Calculations with PBE, carried out in the unnamed code, provide the density and maximum atomic spin moment of the 17 crystals that contain lithium listed in the table below.

| crystal | structure | density (g/cm³) | max. spin moment of an atom (μB) |
|---|---|---|---|
| LiFeAsO4 | Pnma | 4.165 | 3.34 |
| SrLiTiH6 | F-43m | 2.184 | 0.52 |
| LiErTa | P6_3/mmc | 9.344 | 2.56 |
| Li2Mn3NiO8 | R-3m | 4.350 | 2.45 |
| Na4Li2MnCl8 | I4/mmm | 2.176 | 4.37 |
| NaLi5MnCl8 | Immm | 2.242 | 4.36 |
| Li2CuW2O8 | P-1 | 6.495 | 0.61 |
| Li4Mn3FeAs4O16 | Pm | 4.024 | 4.13 |
| CaLi2Mn3O8 | R-3m | 3.542 | 2.47 |
| Li4Co3RuO8 | R-3m | 5.217 | 0.60 |
| CaLiTiH6 | F-43m | 1.612 | 0.49 |
| Li2TiCoO4 | P-1 | 4.265 | 2.41 |
| Li2CuMo2O8 | P-1 | 4.438 | 0.58 |
| Li2Mn3CoO8 | R-3m | 4.519 | 2.25 |
| LiLa2RuO6 | P2_1/c | 6.330 | 1.48 |
| LiCo2O4 | P2/m | 4.705 | 0.44 |
| Li2CuWMoO8 | P1 | 5.492 | 0.59 |

The density ranges from 1.612 g/cm³ for CaLiTiH6 to 9.344 g/cm³ for LiErTa. For the crystals considered here, the maximum atomic spin moment and the density vary largely independently of each other.